The table lists the Poisson's ratio, bulk modulus and longitudinal speed of sound of 9 crystals that contain selenium, as calculated at the PET-OMat-S level with UPET.

| crystal | Poisson's ratio | bulk modulus (GPa) | longitudinal speed of sound (km/s) |
|---|---|---|---|
| Hg8Te3Se4S (P3m1) | 0.347 | 38 | 2.738 |
| MnCrSeS (P3m1) | 0.230 | 50 | 4.169 |
| Ge4SeS3 (Pm-3m) | 0.252 | 56 | 4.653 |
| MgPb2Se2S (P-3m1) | 0.284 | 51 | 3.582 |
| MgCdSe2 (Pmc2_1) | 0.341 | 44 | 3.865 |
| FeCo8Se6S2 (I4/mmm) | 0.318 | 108 | 5.016 |
| TiCoCu2Se4 (I-42m) | 0.415 | 68 | 4.034 |
| MgHgTeSe (R3m) | 0.335 | 38 | 3.163 |
| Mg2MnSe3 (Immm) | 0.251 | 65 | 5.066 |

Where the longitudinal speed of sound is higher, the bulk modulus is mostly higher too. Not every pair fits. For Ge4SeS3 the longitudinal speed of sound is 4.653 km/s and the bulk modulus is 56 GPa. For TiCoCu2Se4 they are 4.034 km/s and 68 GPa. The bulk modulus of Ge4SeS3 is lower, although its longitudinal speed of sound is higher. For FeCo8Se6S2 and Mg2MnSe3, the longitudinal speed of sound is nearly identical (5.016 km/s and 5.066 km/s), but the bulk modulus differs markedly (108 GPa and 65 GPa).